**Calculated maximum zone-centre phonon frequency without LO shift and longitudinal speed of sound for crystals that contain germanium**

Below are 16 crystals that contain germanium. For each one, the table shows the maximum zone-centre phonon frequency without LO shift and longitudinal speed of sound that come out of our PBEsol calculations in the unnamed plane-wave code.

| crystal | structure | max. phonon at Γ, no LO shift (cm⁻¹) | longitudinal speed of sound (km/s) |
|---|---|---|---|
| Cu2GeTe3 | Imm2 | 217.15 | 3.8 |
| Ge6Te2Se3S | Cm | 236.85 | 3.9 |
| MgAg2GeSe2S2 | Fmm2 | 341.11 | 4.1 |
| Si3Ge6SnPb2 | P31m | 338.47 | 4.2 |
| SiGeO4 | P2_1 | 1136.43 | 4.2 |
| BaMgAgGe2 | I-4m2 | 249.89 | 4.3 |
| PdGe | Pnma | 240.84 | 4.8 |
| Al2GeSe | I-42d | 385.62 | 5.3 |
| Mo2SiGe | Cmmm | 402.40 | 5.8 |
| ZnGeP2 | I-42d | 386.43 | 6.0 |
| TaWSi2Ge2 | Cmmm | 371.99 | 6.2 |
| Si7Ge5 | P3m1 | 482.38 | 6.6 |
| VWSi2Ge2 | Amm2 | 371.37 | 6.7 |
| HfGe5N8 | R-3m | 833.46 | 7.4 |
| Si14GeSn | P-42m | 492.16 | 7.5 |
| Mo2Si3Ge | Amm2 | 408.61 | 8.0 |

The table shows a clear tendency. Crystals whose maximum zone-centre phonon frequency without LO shift is higher mostly have a longitudinal speed of sound that is higher too. Take SiGeO4 and VWSi2Ge2. The maximum zone-centre phonon frequency without LO shift of SiGeO4 is higher, 1136.43 cm⁻¹ against 371.37 cm⁻¹, but its longitudinal speed of sound, 4.2 km/s, is lower than that of VWSi2Ge2, 6.7 km/s. If we split the table, the 3 crystals that contain selenium average 4.4 km/s in longitudinal speed of sound, while the rest average 5.8 km/s. Compare Mo2SiGe and Mo2Si3Ge. Their maximum zone-centre phonon frequency without LO shift is nearly equal (402.40 cm⁻¹ and 408.61 cm⁻¹), while their longitudinal speed of sound is clearly apart (5.8 km/s and 8.0 km/s).